For 10 crystals that contain aluminium, the table gives the volume per atom, band gap and density. The calculations used PBE+D3(BJ) as implemented in CP2K.

```
crystal,structure,volume per atom (Å³),band gap (eV),density (g/cm³)
Al2GaAsP2,I-4m2,21.130,1.61,3.4
AlAgO2,R-3m,11.115,1.43,6.2
AlGa2N3,P3m1,11.254,2.23,5.1
AlBN2,Cm,8.076,4.35,3.4
AlGa3P4,R3m,20.340,1.63,3.7
Al4Te2SeS,P3m1,26.529,0.90,3.7
GaAl3N4,P-43m,10.692,3.47,4.0
AlIn4B3Sb4As4,Imm2,24.552,0.00,5.5
AlGa2As3,Imm2,23.075,0.85,4.7
Al2CuS4,R3m,18.374,0.00,3.2
```

Averaged over the 3 crystals that contain nitrogen, the band gap is 3.35 eV. The other crystals average 0.92 eV. There is a tendency for the band gap to decrease as the volume per atom increases. An exception is Al4Te2SeS. Its volume per atom is larger than that of Al2CuS4 (26.529 Å³ against 18.374 Å³), but its band gap is larger: 0.90 eV against 0.00 eV.

With PBE+D3(BJ), calculated band gaps are usually smaller than measured values.